Calculations with PET-MAD-S 1.6 in UPET yielded the elastic constant C33, minimum optical phonon frequency, transverse speed of sound and estimated Vickers hardness of 12 crystals that contain boron, which are listed below.

| crystal | structure | C33 (GPa) | min. optical phonon at Γ (cm⁻¹) | transverse speed of sound (km/s) | estimated Vickers hardness (GPa) |
|---|---|---|---|---|---|
| Ga3In2BSb6 | P3m1 | 107 | 26.3 | 2.17 | 4.0 |
| In4B3P7 | R3m | 222 | 32.0 | 3.05 | 6.1 |
| InBSb2 | R3m | 136 | 50.9 | 2.18 | 4.3 |
| B8Sb3As2P3 | P3m1 | 358 | 54.1 | 4.68 | 16.4 |
| InBSbAs | P3m1 | 178 | 59.0 | 2.60 | 5.9 |
| GaBSbAs | R3m | 191 | 76.1 | 3.21 | 8.8 |
| AlB3AsP3 | P3m1 | 335 | 97.2 | 5.29 | 14.1 |
| InB2P3 | R3 | 120 | 102.4 | 3.79 | 8.6 |
| B3SbAsP | P3m1 | 330 | 104.0 | 4.68 | 16.5 |
| B3P2N | P3m1 | 559 | 211.1 | 6.93 | 22.1 |
| Al2GaBN4 | I-42m | 348 | 270.4 | 5.96 | 22.8 |
| AlB2PN2 | I-4m2 | 418 | 290.1 | 7.11 | 24.2 |

The data suggest that the estimated Vickers hardness is generally higher in crystals whose transverse speed of sound is higher. An exception is AlB3AsP3: its transverse speed of sound (5.29 km/s) is higher than that of B3SbAsP (4.68 km/s), yet its estimated Vickers hardness (14.1 GPa) is lower than that of B3SbAsP (16.5 GPa). Averaged over the 3 crystals that contain nitrogen, the transverse speed of sound is 6.67 km/s, and over the others 3.52 km/s.